Below are the calculated elastic constant C33, formation energy and volume per atom of 14 crystals of two elements. The calculations used PBEsol as implemented in GPAW.

```
crystal           C33 (GPa)  formation energy (eV/atom)  volume per atom (Å³)
ScTe (NiAs type)     110.60                       -1.23                24.428
Li3In (I4/mmm)        30.60                       -0.25                18.040
V2Ga (I4/mmm)        262.74                       -0.23                13.597
AlSb (wurtzite)      110.88                       -0.12                29.088
SiO2 (rutile)        709.59                       -2.73                 7.955
BeTe (wurtzite)      138.80                       -0.35                22.055
TaI4 (P4/mcc)         79.50                       -0.59                44.018
GeSn (P-3m1)         104.69                        0.12                28.589
Si9Sn (I-4)          143.48                        0.04                21.255
AgRh3 (P4/mmm)       291.13                        0.13                14.385
Si5Sn (P3m1)         168.06                        0.10                22.217
VB2 (P6/mmm)         503.74                       -0.78                 7.719
WSi2 (P6_222)        440.05                       -0.37                13.358
CaSi2 (P6/mmm)        82.14                       -0.36                19.903
```

The highest elastic constant C33 in the table belongs to SiO2 (709.59 GPa), the lowest to Li3In (30.60 GPa). There is a general tendency for a higher elastic constant C33 to go with a smaller volume per atom. The tendency does not hold for AlSb and Li3In. Although the elastic constant C33 of AlSb is higher (110.88 GPa compared with 30.60 GPa), its volume per atom of 29.088 Å³ is larger than the 18.040 Å³ of Li3In.